## Calculated band gaps of crystals of space group I4_1/amd

This table covers 13 crystals of space group I4_1/amd. Its columns give the band gaps, computed with PBE0@PBE using GPAW 26.7.0. The geometries were fixed in advance. They had been relaxed with PBE. The mean atomic mass is given by the composition. The calculations do not produce it.

| crystal | band gap (eV) | mean atomic mass (u) |
|---|---|---|
| TlReS4 | 2.2 | 86.47 |
| CsReS4 | 2.6 | 74.56 |
| HfSnO4 | 4.8 | 60.20 |
| NaLuO2 | 6.6 | 57.49 |
| NaReS4 | 1.8 | 56.24 |
| SnO2 | 3.6 | 50.24 |
| ZrSnO4 | 4.9 | 45.66 |
| HfSiO4 | 8.0 | 45.10 |
| ZrO2 | 6.6 | 41.07 |
| YAsO4 | 6.4 | 37.97 |
| ZrSiO4 | 7.5 | 30.55 |
| NbBO4 | 5.4 | 27.95 |
| SiO2 | 8.6 | 20.03 |

The band gap and the mean atomic mass tend to go opposite ways. A larger band gap usually comes with a lower mean atomic mass. There can be exceptions. HfSiO4 and NbBO4 break the pattern. The band gap of HfSiO4 is larger: 8.0 eV against 5.4 eV. But its mean atomic mass is higher: 45.10 u against 27.95 u. In the table, SiO2 has the largest band gap. That value is 8.6 eV. At the other end sits NaReS4, with 1.8 eV.